For 13 crystals that contain germanium, we worked out the formation energy, density and volume per atom. The method was PBE, and the program was VASP. The table shows the values.

```
crystal     structure  formation energy (eV/atom)  density (g/cm³)  volume per atom (Å³)
Si4GeSnN8         R3m                       -0.46             5.15                 9.567
Mn3Ge        P6_3/mmc                       -0.07             8.19                12.041
Ge2As2Te4S         Cm                       -0.02             5.34                28.960
ZrHfGe2O8          Pm                       -2.49             6.30                11.925
TiIr6SiGe5      P-6m2                       -0.25            12.86                15.823
Si5Ge2SnC4         Pm                        0.55             4.37                14.311
Hf2SiGeO8          Cm                       -2.73             3.06                26.468
Si11Ge           P3m1                        0.01             2.55                20.707
Si5GeP4N4          Pm                       -0.20             2.98                15.632
V2Pd2Si3Ge         Pm                       -0.35             6.58                14.887
PdPtSiGe           Pm                       -0.52            10.45                15.979
ZrTiGe2        Pmn2_1                       -0.68             6.69                17.649
ZnCdGe2O4          Pm                       -1.08             5.17                15.534
```

The formation energy is highest for Si5Ge2SnC4, at 0.55 eV/atom. It is lowest for Hf2SiGeO8, at -2.73 eV/atom. Looking at the density and the formation energy together, we find no clear relation between them.

Not all of these crystals may be possible to make. Calculations like these cannot tell. Some exist only on paper.